### Point defects in crystals that contain magnesium: distance to the site's neighbours, substitution energy, maximum atomic spin moment and change in volume per atom

Below are the distance to the site's neighbours, substitution energy, maximum atomic spin moment and change in volume per atom for 8 point defects in crystals that contain magnesium. All values were calculated with r2SCAN using VASP 6.6.1.

| crystal | crystal structure | defect | mean distance to neighbours (Å) | substitution energy (eV) | max. spin moment of an atom (μB) | change in volume (%) |
|---|---|---|---|---|---|---|
| MgCdTe2 | P3m1 | Sb-doped, cell of 36 atoms | 2.794 | 2.0 | 0.2 | −0.1 |
| MgMn | CsCl type | Cu-doped, cell of 32 atoms | 2.751 | 0.0 | 4.1 | −0.7 |
| MgCr5Se8 | F-43m | Mo-doped, cell of 28 atoms | 2.490 | 1.6 | 3.9 | 0.9 |
| MgScGaO4 | R3m | Au-doped, cell of 28 atoms | 2.212 | 7.9 | 0.5 | 2.8 |
| MgSnN2 | R3m | C-doped, cell of 28 atoms | 2.147 | 3.8 | 0.4 | 1.2 |
| MgRh2O4 | spinel | Ru-doped, cell of 28 atoms | 2.072 | 0.3 | 0.8 | 0.2 |
| Mg2SiSnO6 | R3 | Al-doped, cell of 40 atoms | 1.922 | 1.7 | 0.1 | 1.3 |
| RbMgBO3 | P6_3/mmc | Ge-doped, cell of 36 atoms | 1.779 | 4.0 | 0.3 | 5.3 |

On the whole, the change in volume per atom is larger where the substitution energy is higher. Against this tendency, Sb-doped MgCdTe2 has a higher substitution energy than Mo-doped MgCr5Se8 (2.0 eV against 1.6 eV) and still a smaller change in volume per atom (−0.1 % against 0.9 %). Looking at the substitution energy column, the highest value belongs to Au-doped MgScGaO4 (7.9 eV) and the lowest to Cu-doped MgMn (0.0 eV). All defects here are neutral. Their energies refer to atoms exchanged with the pure elements.